The table below lists the band gap, ionisation energy and electron affinity of 8 films with (001) faces that contain oxygen, calculated with r2SCAN in the unnamed code. The crystal structures were relaxed beforehand with PBE.

```
crystal,crystal structure,film,band gap (eV),ionisation energy (eV),electron affinity (eV)
YTaO4(001),P2_1,16.1 Å,2.964,3.7,0.72
Mg2ZnO3(001),Immm,18.2 Å,2.023,4.6,2.55
VO2(001),rutile,4.3 Å,0.242,5.3,5.10
SrMgO2(001),Pnma,17.1 Å,3.298,5.8,2.49
MgGeO3(001),C2/m,22.9 Å,1.971,6.6,4.61
GaInO3(001),C2/m,11.9 Å,0.900,6.8,5.88
HfO2(001),P2_1/c,10.6 Å,4.742,7.5,2.74
ZnSnO3(001),C2/m,22.9 Å,2.015,8.0,6.01
```

Of all entries, HfO2(001) has the largest band gap (4.742 eV) and VO2(001) the smallest (0.242 eV). A larger electron affinity mostly goes with a smaller band gap in this table. Compare HfO2(001) and YTaO4(001): the electron affinity is 2.74 eV for HfO2(001) and 0.72 eV for YTaO4(001), so HfO2(001) has the larger electron affinity. Its band gap, however, is larger: 4.742 eV against 2.964 eV. Another counterexample follows from the values for ZnSnO3(001) and VO2(001). The electron affinity is 6.01 eV for ZnSnO3(001) and 5.10 eV for VO2(001), and the band gap is 2.015 eV for ZnSnO3(001) and 0.242 eV for VO2(001), so ZnSnO3(001) has the larger electron affinity but its band gap is larger.